Below are PBE values of volume per atom, band gap, density and bulk modulus for 7 crystals of space group Fm-3m that contain gallium, all calculated with GPAW 26.7.0.

```json
[
  {"crystal": "Li3Ga", "volume per atom (Å³)": 16.25, "band gap (eV)": 0.000, "density (g/cm³)": 2.314, "bulk modulus (GPa)": 27.2},
  {"crystal": "Cs2GaTlF6", "volume per atom (Å³)": 20.43, "band gap (eV)": 4.665, "density (g/cm³)": 5.315, "bulk modulus (GPa)": 34.5},
  {"crystal": "Al7Ga", "volume per atom (Å³)": 16.74, "band gap (eV)": 0.000, "density (g/cm³)": 3.206, "bulk modulus (GPa)": 72.9},
  {"crystal": "Cs2RbGaF6", "volume per atom (Å³)": 20.43, "band gap (eV)": 5.836, "density (g/cm³)": 4.348, "bulk modulus (GPa)": 32.6},
  {"crystal": "Cs2GaAgF6", "volume per atom (Å³)": 18.15, "band gap (eV)": 2.611, "density (g/cm³)": 5.098, "bulk modulus (GPa)": 41.0},
  {"crystal": "Cs2KGaF6", "volume per atom (Å³)": 19.26, "band gap (eV)": 5.928, "density (g/cm³)": 4.213, "bulk modulus (GPa)": 33.6},
  {"crystal": "Cs2NaGaF6", "volume per atom (Å³)": 17.37, "band gap (eV)": 5.694, "density (g/cm³)": 4.518, "bulk modulus (GPa)": 34.8}
]
```

Across the table, a larger band gap and a larger volume per atom generally occur together. Compared with Cs2GaTlF6, Cs2KGaF6 has a larger band gap (5.928 eV versus 4.665 eV) and yet a smaller volume per atom (19.26 Å³ versus 20.43 Å³). Here the band gap does not rise or fall monotonically along the group: Cs2NaGaF6 5.694 eV, Cs2KGaF6 5.928 eV, Cs2RbGaF6 5.836 eV.